The mean nearest-neighbour distance and density of 12 crystals of space group P-6m2 that contain cobalt were computed with LAMMPS, using EAM, and are shown in the following table. Unlike the other columns, the mean atomic mass is taken from the formula, not from the calculations.

| crystal | mean atomic mass (u) | mean nearest-neighbour distance (Å) | density (g/cm³) |
|---|---|---|---|
| AlCo3 | 50.95 | 2.418 | 7.8 |
| FeCo2Ni | 58.10 | 2.505 | 8.7 |
| FeCo3 | 58.16 | 2.506 | 8.6 |
| FeCo9 | 58.62 | 2.502 | 8.7 |
| Co3Ni | 58.87 | 2.454 | 8.9 |
| Co3Ni2Cu3 | 60.60 | 2.342 | 8.0 |
| Fe2CoPd | 69.26 | 2.532 | 9.3 |
| FeCo2Pd | 70.03 | 2.526 | 9.5 |
| TiCo4W | 77.91 | 2.502 | 10.0 |
| CoCuAg2 | 84.55 | 2.719 | 9.6 |
| Fe2CoPt | 91.43 | 2.505 | 12.8 |
| FeCo2Pt | 92.20 | 2.508 | 12.7 |

There is a tendency for the density to be higher when the mean atomic mass is higher. The tendency does not hold for Co3Ni2Cu3 and FeCo2Ni. With 60.60 u against 58.10 u, Co3Ni2Cu3 has the higher mean atomic mass, but with 8.0 g/cm³ against 8.7 g/cm³, its density is lower. Density equals mean atomic mass over volume per atom. The atoms of Co3Ni2Cu3 are heavier than those of FeCo2Ni, yet each occupies more room (12.56 Å³ against 11.15 Å³), and this is why Co3Ni2Cu3 ends up the less dense of the two. The density ranges from 7.8 g/cm³ for AlCo3 to 12.8 g/cm³ for Fe2CoPt. Going down a group in the series FeCo2Ni 8.7 g/cm³, FeCo2Pd 9.5 g/cm³, FeCo2Pt 12.7 g/cm³, the density increases at every step.